All the values in the table below come from calculations, not measurements: LDA in VASP was used to work out the band gap, effective hole mass and mean nearest-neighbour distance of 7 crystals of space group R-3m that contain chlorine.

```
crystal	band gap (eV)	hole mass (mₑ)	mean nearest-neighbour distance (Å)
Cs2ICl	3.842	1.46	3.4781
K2BrCl	4.481	1.37	3.0899
KTlTeCl6	2.131	1.96	2.7234
Cs2LiLuCl6	5.038	1.72	2.6888
NaICl2	1.936	1.31	2.6801
Li5Br2Cl3	5.172	0.82	2.5366
LiICl2	1.365	1.17	2.3148
```

Of the crystals in the table, Cs2ICl has the largest mean nearest-neighbour distance, at 3.4781 Å, and LiICl2 has the smallest, at 2.3148 Å. The effective hole mass and the mean nearest-neighbour distance tend to rise together in this table, although not without exception. Compare KTlTeCl6 with Cs2ICl. Although KTlTeCl6 has the larger effective hole mass of the two (1.96 mₑ and 1.46 mₑ), its mean nearest-neighbour distance of 2.7234 Å is smaller than the 3.4781 Å of Cs2ICl.